**Films that contain gallium: calculated band gap, electron affinity and ionisation energy**

Here are the band gap, electron affinity and ionisation energy I calculated for 10 films that contain gallium, using HSE06@PBE as implemented in GPAW 26.7.0. Before these calculations, the structures were relaxed with r2SCAN.

| crystal | crystal structure | film | band gap (eV) | electron affinity (eV) | ionisation energy (eV) |
|---|---|---|---|---|---|
| AlGaO3(010) | Cc | 5.6 Å | 4.9 | 3.49 | 8.41 |
| Ga2O3(100) | C2/m | 17.9 Å | 3.9 | 4.38 | 8.33 |
| AlGa2As2P(010) | Imm2 | 4.0 Å | 2.5 | 3.35 | 5.83 |
| Ga2InAsP2(010) | Cm | 4.0 Å | 2.5 | 3.36 | 5.84 |
| GaIn3P4(010) | Cm | 8.1 Å | 2.2 | 3.54 | 5.79 |
| GaAlAs2(11-20) | P3m1 | 12.0 Å | 1.8 | 3.73 | 5.57 |
| Ga5As2P3(100) | C2 | 17.5 Å | 1.7 | 3.41 | 5.09 |
| Ga3Sb2P(100) | Imm2 | 8.3 Å | 1.4 | 3.68 | 5.10 |
| GaTlTe2(100) | I4/mcm | 4.2 Å | 1.3 | 4.26 | 5.56 |
| AlGa2Sb2As(100) | Imm2 | 8.6 Å | 1.1 | 3.89 | 4.97 |

The ionisation energy follows the band gap fairly well, in the sense that crystals whose band gap is larger mostly have a higher ionisation energy too. An example that does not follow the pattern is Ga5As2P3(100), whose band gap of 1.7 eV exceeds the 1.3 eV of GaTlTe2(100), while the ionisation energy of Ga5As2P3(100) (5.09 eV) is lower than that of GaTlTe2(100) (5.56 eV). Of all the crystals in the table, AlGaO3(010) has the largest band gap, at 4.9 eV, while AlGa2Sb2As(100) has the smallest, at 1.1 eV.